Below are the substitution energy, distance to the site's neighbours and change in volume per atom of 7 lead-doped crystals. All values come from r2SCAN calculations run in the unnamed plane-wave code.

| crystal | crystal structure | defect | substitution energy (eV) | mean distance to neighbours (Å) | change in volume (%) |
|---|---|---|---|---|---|
| SiO2 | P3_221 | Pb-doped, cell of 27 atoms | 7.8 | 2.03 | 5.099 |
| ZnS | zinc blende | Pb-doped, cell of 32 atoms | 2.0 | 2.76 | 3.958 |
| Al3Ni2 | P-3m1 | Pb-doped, cell of 30 atoms | 1.8 | 2.79 | 2.386 |
| Rh | fcc | Pb-doped, cell of 27 atoms | 0.9 | 2.75 | 2.251 |
| ZnGeAs2 | I-42d | Pb-doped, cell of 40 atoms | 0.6 | 2.67 | 1.719 |
| BaBiO3 | R-3 | Pb-doped, cell of 30 atoms | 0.5 | 2.19 | −0.738 |
| CuSn2Sb3 | Cc | Pb-doped, cell of 36 atoms | 0.2 | 2.94 | 0.480 |

- Of all entries, Pb-doped SiO2 has the largest change in volume per atom (5.099 %) and Pb-doped BaBiO3 the smallest (−0.738 %).
- The substitution energy and the change in volume per atom tend to rise together: a higher substitution energy usually goes with a larger change in volume per atom.
- The tendency does not hold for Pb-doped BaBiO3 and Pb-doped CuSn2Sb3. Although the substitution energy of Pb-doped BaBiO3, 0.5 eV, is higher than that of Pb-doped CuSn2Sb3, 0.2 eV, its change in volume per atom of −0.738 % is smaller than the 0.480 % of Pb-doped CuSn2Sb3.

All defects are neutral. Their energies refer to atoms exchanged with the pure elements.